### Table of formation energy and elastic constant C13 for crystals of three elements

Below are formation energy and elastic constant C13 of 7 crystals of three elements. All values were calculated in UPET with PET-MAD-S 1.6.

| crystal | structure | formation energy (eV/atom) | C13 (GPa) |
|---|---|---|---|
| Hg2AsF | R3m | -0.4526 | 20 |
| NaInH4 | R-3m | 0.2000 | 24 |
| BeSnAs2 | R3m | -0.1766 | 29 |
| Li2SiN2 | I4/mmm | -0.5004 | 35 |
| SrZrAs2 | R-3m | -1.3906 | 43 |
| Sc2CS | R3m | -1.0734 | 49 |
| Si3Ge3N8 | R-3m | -0.5484 | 90 |

The formation energy ranges from -1.3906 eV/atom for SrZrAs2 to 0.2000 eV/atom for NaInH4. As the formation energy rises, the elastic constant C13 mostly falls. Compared with SrZrAs2, Si3Ge3N8 has the higher formation energy (-0.5484 eV/atom against -1.3906 eV/atom), yet its elastic constant C13 of 90 GPa is higher than the 43 GPa of SrZrAs2.